# Density of states near the Fermi level, mean nearest-neighbour distance and density for a set of crystals that contain germanium

Given: the density of states near the Fermi level, mean nearest-neighbour distance and density of 11 crystals that contain germanium, as calculated with LDA in Quantum ESPRESSO 7.5.

| crystal | DOS within 0.2 eV of the Fermi level (states/eV per atom) | mean nearest-neighbour distance (Å) | density (g/cm³) |
|---|---|---|---|
| Pd2Ge (P-62m) | 0.21 | 2.50 | 10.990 |
| MnGe (P2_13) | 0.85 | 2.33 | 8.752 |
| CaRh2Ge2 (I4/mmm) | 0.31 | 2.56 | 7.618 |
| CuGeP2 (I-42d) | 0.47 | 2.24 | 4.602 |
| GeSnPb2C2 (P3m1) | 0.41 | 2.30 | 8.425 |
| NbGe2 (P6_222) | 0.41 | 2.64 | 8.483 |
| NiPtSiGe (Pm) | 0.25 | 2.33 | 10.777 |
| Al2GePbI2 (P3m1) | 0.28 | 2.80 | 6.082 |
| SiGe (I-4m2) | 0.36 | 2.55 | 5.130 |
| BaAuSi2Ge (I4mm) | 0.23 | 2.68 | 7.557 |
| Ir2SiGe (Heusler) | 1.15 | 2.60 | 14.872 |

At 14.872 g/cm³, the density of Ir2SiGe is the highest. At 4.602 g/cm³, that of CuGeP2 is the lowest. The density of states near the Fermi level gives no clear guide to the density here. Such calculations leave open whether every crystal here can be made. Some exist only on paper.